Table: effective electron mass and density of crystals that contain silicon

Listed below are the effective electron mass and density of 10 crystals that contain silicon, as calculated with PBE+D3 in CP2K. Keep in mind that calculations like these don't show whether all of these crystals can actually be made. Some of them exist only on paper.

| crystal | electron mass (mₑ) | density (g/cm³) |
|---|---|---|
| Cd4SiSnO8 (F-43m) | 0.188 | 6.48 |
| Zn4SiSnO8 (F-43m) | 0.234 | 5.77 |
| Si2GeSnO8 (P2/m) | 0.275 | 5.48 |
| In2Si2O7 (C2/m) | 0.354 | 4.87 |
| Si3Ge3N8 (R3) | 0.342 | 4.62 |
| MgCdSi2As4 (I-4) | 0.100 | 4.31 |
| SnSiO4 (C2) | 0.647 | 3.33 |
| Si3CO8 (C2) | 0.836 | 2.69 |
| SiO2 (P6_222) | 0.526 | 2.41 |
| SiS2 (C2) | 0.636 | 1.99 |

On the whole, a larger effective electron mass tends to come with a lower density. This does not hold for Si2GeSnO8 and MgCdSi2As4. The effective electron mass of Si2GeSnO8 is larger (0.275 mₑ against 0.100 mₑ), but its density of 5.48 g/cm³ is higher than the 4.31 g/cm³ of MgCdSi2As4. A further case that runs against the tendency: SnSiO4 has a larger effective electron mass than SiO2 (0.647 mₑ and 0.526 mₑ), and still its density is higher, at 3.33 g/cm³ compared with 2.41 g/cm³ for SiO2. The mean density is 5.27 g/cm³ for the 4 crystals that contain tin and 3.48 g/cm³ for all others.